Using MACE 0.3.16 and MACE-MPA-0, we calculated the elastic constant C11 and shear modulus of 17 crystals that contain strontium, and the table that follows lists them for each crystal.

```json
[
  {"crystal": "Sr7Ca", "structure": "Fm-3m", "C11 (GPa)": 18, "shear modulus (GPa)": 7},
  {"crystal": "Sr2SnBiP2", "structure": "P4mm", "C11 (GPa)": 69, "shear modulus (GPa)": 10},
  {"crystal": "SrMgS2", "structure": "R-3m", "C11 (GPa)": 97, "shear modulus (GPa)": 33},
  {"crystal": "SrNiWAs2", "structure": "I-4m2", "C11 (GPa)": 114, "shear modulus (GPa)": 24},
  {"crystal": "SrFePdGe2", "structure": "I-4m2", "C11 (GPa)": 127, "shear modulus (GPa)": 37},
  {"crystal": "SrCeH6", "structure": "R-3m", "C11 (GPa)": 144, "shear modulus (GPa)": 50},
  {"crystal": "SrTiN2", "structure": "P4/nmm", "C11 (GPa)": 152, "shear modulus (GPa)": 41},
  {"crystal": "Sr2Li2Mg2O5", "structure": "P-3m1", "C11 (GPa)": 158, "shear modulus (GPa)": 55},
  {"crystal": "Sr2SbPO6", "structure": "Fm-3m", "C11 (GPa)": 196, "shear modulus (GPa)": 34},
  {"crystal": "Sr2HfNbO6", "structure": "P4/m", "C11 (GPa)": 227, "shear modulus (GPa)": 80},
  {"crystal": "Sr2FeBiO6", "structure": "Fm-3m", "C11 (GPa)": 242, "shear modulus (GPa)": 69},
  {"crystal": "Sr2VBiO6", "structure": "P4/mmm", "C11 (GPa)": 244, "shear modulus (GPa)": 62},
  {"crystal": "SrNbCrPbO6", "structure": "F-43m", "C11 (GPa)": 270, "shear modulus (GPa)": 81},
  {"crystal": "Sr2TiMnO6", "structure": "P4/mmm", "C11 (GPa)": 271, "shear modulus (GPa)": 93},
  {"crystal": "Sr3HfTi2O9", "structure": "P-3m1", "C11 (GPa)": 303, "shear modulus (GPa)": 101},
  {"crystal": "SrZrAl2O6", "structure": "P4/mmm", "C11 (GPa)": 319, "shear modulus (GPa)": 124},
  {"crystal": "SrTiAl2O6", "structure": "P4/mmm", "C11 (GPa)": 326, "shear modulus (GPa)": 104}
]
```

On the whole, the elastic constant C11 rises along with the shear modulus: where the shear modulus is higher, the elastic constant C11 is usually higher too. You can see an exception in SrCeH6 and Sr2SbPO6: SrCeH6 has the higher shear modulus of the two, 50 GPa compared with 34 GPa, and still its elastic constant C11 (144 GPa) is lower than that of Sr2SbPO6 (196 GPa). If we split the table into the 10 crystals that contain oxygen and the remaining ones, the mean elastic constant C11 is 256 GPa for the first group and 103 GPa for the second. As for the elastic constant C11, the two ends of the range are marked by SrTiAl2O6 with 326 GPa and by Sr7Ca with 18 GPa.